# Computed minimum direct gap, ionisation energy and mean nearest-neighbour distance in films with (001) faces

The following 7 films with (001) faces are listed with their minimum direct gap, ionisation energy and mean nearest-neighbour distance, as calculated with LDA in the program SIESTA 5.4.2.

| crystal | crystal structure | film | minimum direct gap (eV) | ionisation energy (eV) | mean nearest-neighbour distance (Å) |
|---|---|---|---|---|---|
| NaCl(001) | – | 14 Å, Na at the surface | 5.07 | 6.55 | 2.71 |
| Na3Li2Cl5(001) | – | 14 Å, Li at the surface | 5.08 | 7.13 | 2.57 |
| Mg2ZnCdO4(001) | – | 12 Å, Cd at the surface | 0.77 | 4.76 | 2.09 |
| MgO(001) | rock salt | 8.5 Å | 4.00 | 5.35 | 2.08 |
| Zn3Cd2F10(001) | – | 8 Å, Cd at the surface | 3.15 | 6.70 | 2.01 |
| MgF2(001) | rutile | 13.8 Å | 6.15 | 7.74 | 1.93 |
| TiO2(001) | Pbcn | 7.3 Å | 2.13 | 6.81 | 1.84 |

The ionisation energy ranges from 4.76 eV for Mg2ZnCdO4(001) to 7.74 eV for MgF2(001). The minimum direct gap generally follows the ionisation energy. A higher ionisation energy usually comes with a larger minimum direct gap, though not in every case. TiO2(001) and NaCl(001) go against this tendency. The ionisation energy of TiO2(001) is higher (6.81 eV against 6.55 eV), while its minimum direct gap is smaller: 2.13 eV against 5.07 eV.